Debye temperature and birefringence across crystals of space group P3m1

This table covers 6 crystals of space group P3m1. It shows Debye temperature and birefringence. These were computed with PBE, using the unnamed plane-wave code.

| crystal | elastic Debye temperature (K) | birefringence, extraordinary less ordinary index |
|---|---|---|
| CsTlSnF6 | 128.0 | −0.066 |
| Al3As2P | 424.1 | 0.000 |
| Al3AsP2 | 474.6 | 0.000 |
| ScAl3Ga2N6 | 673.3 | 0.008 |
| GaAlN2 | 724.9 | 0.037 |
| AlBN2 | 1076.3 | 0.005 |

The highest Debye temperature in the table belongs to AlBN2. The lowest belongs to CsTlSnF6. Sort the crystals by birefringence. The Debye temperature then mostly rises along the list. So a higher birefringence tends to go with a higher Debye temperature. ScAl3Ga2N6 and AlBN2 are one exception. The birefringence of ScAl3Ga2N6 is higher (0.008 against 0.005). But its Debye temperature is lower (673.3 K against 1076.3 K). Split the table in two. The 3 crystals that contain nitrogen have a mean Debye temperature of 824.8 K. The rest have a mean of 342.2 K.